## Crystals of space group P-6m2 that contain selenium and their calculated elastic constant C33, Young's modulus and lattice parameter a

For 6 crystals of space group P-6m2 that contain selenium, the elastic constant C33, Young's modulus and lattice parameter a given below were obtained from GFN1-xTB calculations performed with tblite.

\begin{tabular}{lrrr}
\hline
crystal & C33 (GPa) & Young's modulus (GPa) & a (Å) \\
\hline
Ti3SeS2 & 187.1 & 102.0 & 3.33 \\
WSeS & 83.6 & 97.1 & 3.24 \\
WMoSe4 & 76.5 & 74.0 & 3.33 \\
HfW3Se4S4 & 79.4 & 74.0 & 3.34 \\
ZrW3Se8 & 72.3 & 69.5 & 3.39 \\
ZrWSe4 & 70.9 & 52.9 & 3.51 \\
\hline
\end{tabular}

There is a tendency for the elastic constant C33 to increase along with the Young's modulus: crystals with a higher Young's modulus mostly have a higher elastic constant C33. Among the crystals considered, Ti3SeS2 has the highest Young's modulus (102.0 GPa) and ZrWSe4 the lowest (52.9 GPa). Those 3 crystals that contain sulfur show a mean Young's modulus of 91.0 GPa, whereas the others show 65.5 GPa.